# Crystals of space group R3m that contain sulfur: calculated formation energy and minimum direct gap

Below are 14 crystals of space group R3m that contain sulfur with their formation energy and minimum direct gap, as calculated using CP2K with LDA.

```
crystal,formation energy (eV/atom),minimum direct gap (eV)
Cd5Hg2S7,-0.555,0.232
MgCd3HgS5,-0.742,0.537
Mg5Se2S3,-1.322,2.405
GaS,-0.774,1.511
Mg5Te4S,-0.903,1.611
Sc2TeSeS,-1.662,1.227
YBiSe2S,-1.205,1.059
MgZn4CdS6,-0.954,1.522
MgHgS2,-0.847,0.572
In4TeSe2S,-0.462,0.179
Bi2Sb2Te3S3,-0.275,0.362
MgAlGa3CdS8,-0.929,1.474
InSb3S6,-0.406,0.271
InAs3Se3S3,-0.262,0.229
```

Formation energy ranges from −1.662 eV/atom for Sc2TeSeS up to −0.262 eV/atom for InAs3Se3S3. Where formation energy is higher, minimum direct gap is usually smaller. Compare Mg5Te4S with Sc2TeSeS. The formation energy of Mg5Te4S is higher (−0.903 eV/atom against −1.662 eV/atom), yet its minimum direct gap (1.611 eV) is larger than that of Sc2TeSeS (1.227 eV). GaS and YBiSe2S form a further exception. GaS has the higher formation energy (−0.774 eV/atom against −1.205 eV/atom), yet its minimum direct gap (1.511 eV) is larger than that of YBiSe2S (1.059 eV).